Results for films with (110) faces: electron affinity and minimum direct gap

This table gives calculated values, not measured ones: the electron affinity and minimum direct gap of 14 films with (110) faces, obtained with WC in SIESTA. All calculations use structures relaxed beforehand with PBE.

| crystal | crystal structure | film | electron affinity (eV) | minimum direct gap (eV) |
|---|---|---|---|---|
| SiGeSn2(110) | Imm2 | 12.4 Å, H-capped | 3.956 | 0.6 |
| AlP(110) | zinc blende | 17.5 Å | 4.453 | 1.5 |
| Y2Si2SeO6(110) | – | 11 Å, Se at the surface | 2.518 | 4.1 |
| SnC(110) | zinc blende | 5.4 Å, H-capped | 2.350 | 2.6 |
| SiSe2(110) | I-42d | 10.6 Å | 4.139 | 2.0 |
| PbSe(110) | rock salt | 13.2 Å | 3.681 | 0.9 |
| Y2Si2SO6(110) | – | 11 Å, S at the surface | 2.318 | 4.4 |
| HfSnS4(110) | I4_1/a | 8.8 Å | 4.977 | 1.0 |
| HfTiNi2Sn2(110) | Pmn2_1 | 3.8 Å | 3.992 | 0.2 |
| HfReTe2S2(110) | Imm2 | 5.3 Å | 4.582 | 0.5 |
| Ba2ZnMoO6(110) | Fm-3m | 8.7 Å | 3.742 | 1.6 |
| CaMgGe(110) | half-Heusler | 19.2 Å | 2.464 | 0.8 |
| Y2Si2O7(110) | – | 11 Å, O at the surface | 1.878 | 4.3 |
| SiGe(110) | zinc blende | 4.0 Å, H-capped | 2.815 | 2.2 |

The largest minimum direct gap belongs to Y2Si2SO6(110) (4.4 eV), the smallest to HfTiNi2Sn2(110) (0.2 eV). In general, the electron affinity falls as the minimum direct gap rises, although not in every case. SiSe2(110) departs from this tendency: its minimum direct gap is larger than that of CaMgGe(110) (2.0 eV against 0.8 eV), yet its electron affinity is larger (4.139 eV against 2.464 eV). The 3 crystals that contain yttrium have a mean minimum direct gap of 4.3 eV, the others a mean of 1.3 eV.